Computed values of elastic constant C33 and elastic constant C13 across crystals that contain oxygen

The following table contains 15 crystals that contain oxygen. For each, the elastic constant C33 and elastic constant C13 were computed with SevenNet-0 in SevenNet 0.13.0.

| crystal | structure | C33 (GPa) | C13 (GPa) |
|---|---|---|---|
| CsKGeH6O6 | R3 | 25.6 | 22 |
| LaCuC2O6 | R-3 | 74.6 | 50 |
| Sr2WTeO8 | I-4 | 88.3 | 40 |
| Bi2O3 | P-3m1 | 135.6 | 87 |
| Mg2Cu3O5 | R3m | 147.4 | 84 |
| TaAsO5 | P4/nmm | 156.3 | 74 |
| ZnCdSn2O6 | R3 | 158.5 | 85 |
| ScInO3 | P3m1 | 162.6 | 71 |
| MgCoO2 | P3m1 | 167.3 | 92 |
| BaSnO2F2 | R3m | 168.7 | 86 |
| LuY2ScO6 | P3m1 | 176.2 | 108 |
| Y2GaInO6 | P-6m2 | 201.0 | 119 |
| ZrHfCd2O6 | P4/mmm | 286.1 | 81 |
| ZrNbSi2O8 | I-4m2 | 385.3 | 140 |
| Nb2CO | P-6m2 | 537.0 | 241 |

In general, the elastic constant C33 is higher where the elastic constant C13 is higher, with some exceptions. One departure from the trend concerns Bi2O3 and ScInO3. With an elastic constant C13 of 87 GPa, Bi2O3 lies above ScInO3 at 71 GPa, but its elastic constant C33, 135.6 GPa, is lower than that of ScInO3, 162.6 GPa. The comparison of MgCoO2 with ZrHfCd2O6 gives a further counterexample. Here MgCoO2 has the higher elastic constant C13 (92 GPa versus 81 GPa), and its elastic constant C33, at 167.3 GPa, is nevertheless lower than the value of 286.1 GPa for ZrHfCd2O6. No crystal in the table exceeds the elastic constant C13 of Nb2CO, which is 241 GPa, and none falls below that of CsKGeH6O6, which is 22 GPa.